The band gaps of crystals of space group R-3

Below are calculated values of the band gaps for 9 crystals of space group R-3. The method is PBE, and the program is GPAW 26.7.0 with local orbitals. The geometry of each crystal was relaxed beforehand, using PBEsol. The column with the mean atomic mass is not a computed result. It is derived from the formula.

| crystal | mean atomic mass (u) | band gap (eV) |
|---|---|---|
| C | 12.0 | 3.5 |
| NaLiN2O6 | 15.4 | 3.0 |
| Al2O3 | 20.4 | 5.8 |
| CaZnC2O6 | 22.5 | 4.1 |
| CaCdC2O6 | 27.3 | 3.6 |
| TiZnO3 | 32.2 | 3.0 |
| MgTiBi2O6 | 58.6 | 2.4 |
| Ge | 72.6 | 0.0 |
| Sn | 118.7 | 0.0 |

- The mean band gap is 3.6 eV for the 6 crystals that contain oxygen. It is 1.2 eV for the remaining crystals.
- Most crystals with a higher mean atomic mass have a smaller band gap. The rule is not strict.
- Compare CaCdC2O6 with NaLiN2O6. The mean atomic mass is higher for CaCdC2O6 (27.3 u) than for NaLiN2O6 (15.4 u). Still, the band gap of CaCdC2O6 is larger, at 3.6 eV against 3.0 eV.